# Crystals that contain nitrogen, calculated elastic constant C44, minimum optical phonon frequency, volume per atom and Debye temperature

Listed below are 7 crystals that contain nitrogen with their elastic constant C44, minimum optical phonon frequency, volume per atom and Debye temperature, as computed with SevenNet-l3i5 in SevenNet 0.13.0.

```
crystal   structure  C44 (GPa)  min. optical phonon at Γ (cm⁻¹)  volume per atom (Å³)  elastic Debye temperature (K)
AlInSbN         R3m       16.0                             57.3                22.279                          200.8
ScIn5N6          R3       42.9                             84.5                15.849                          365.3
HfCrN2       P4/mmm       46.7                           −131.4                10.585                          412.4
GeSnN2         R-3m       48.1                           −107.9                12.917                          408.9
VFe3N         Pm-3m       53.5                           −123.7                10.160                          410.6
Zr3Si3N8         R3       62.2                            118.5                11.913                          569.9
Ta5VN6        P-62m      153.5                            108.9                11.328                          453.8
```

The elastic constant C44 and the Debye temperature tend to increase together across the table. GeSnN2 and HfCrN2 are one exception. GeSnN2 has the higher elastic constant C44 of the two, 48.1 GPa compared with 46.7 GPa, while its Debye temperature, 408.9 K, is lower than that of HfCrN2, 412.4 K.

Imaginary phonon frequencies are listed in the table as negative numbers. Their presence shows that the structure, as given, is not stable.